# A look at density and lattice parameter a in crystals with the bcc structure

Using Quantum ESPRESSO and PBE, we calculated the density and lattice parameter a for 14 crystals with the bcc structure, and the table shows the results.

```
crystal  density (g/cm³)  a (Å)
Tl                 10.83  3.972
Hg                 11.69  3.848
In                  6.87  3.815
Sn                  7.12  3.811
Sb                  7.45  3.786
Zr                  6.62  3.577
Mg                  1.77  3.575
Al                  2.65  3.232
Pt                 20.57  3.158
Si                  3.19  3.082
Cu                  8.83  2.881
Co                  8.83  2.809
Ni                  8.85  2.803
Mn                  8.32  2.799
```

Sorting the crystals by lattice parameter a does not bring any clear order to their densities. Of all the crystals here, Tl has the largest lattice parameter a (3.972 Å) and Mn the smallest (2.799 Å).